# Computed longitudinal speed of sound, Poisson's ratio and minimum optical phonon frequency for crystals that contain molybdenum

For 6 crystals that contain molybdenum, the table gives the longitudinal speed of sound, Poisson's ratio and minimum optical phonon frequency as calculated with MACE-MPA-0 in MACE.

```
crystal      structure  longitudinal speed of sound (km/s)  Poisson's ratio  min. optical phonon at Γ (cm⁻¹)
Co2RuMo         P4/mmm                               6.391           0.2766                           121.78
TaCo2Mo           Cmmm                               5.281           0.3493                            47.28
TaNbMo2P4         Amm2                               6.881           0.2553                           100.64
CrMo2N3            R-3                               8.894           0.2934                            99.02
Ag3Ru3Mo2         Amm2                               4.466           0.3593                            31.23
TiMo2      cubic Laves                               6.176           0.3440                           119.70
```

A higher minimum optical phonon frequency mostly goes with a lower Poisson's ratio. The tendency does not hold for Co2RuMo and TaNbMo2P4: the minimum optical phonon frequency of Co2RuMo is higher (121.78 cm⁻¹ against 100.64 cm⁻¹), but its Poisson's ratio, 0.2766, is higher than that of TaNbMo2P4, 0.2553. Co2RuMo and TiMo2 have nearly the same minimum optical phonon frequency, 121.78 cm⁻¹ and 119.70 cm⁻¹, but clearly different values of Poisson's ratio, 0.2766 and 0.3440. Of the crystals listed, Co2RuMo has the highest minimum optical phonon frequency, at 121.78 cm⁻¹, and Ag3Ru3Mo2 the lowest minimum optical phonon frequency, at 31.23 cm⁻¹.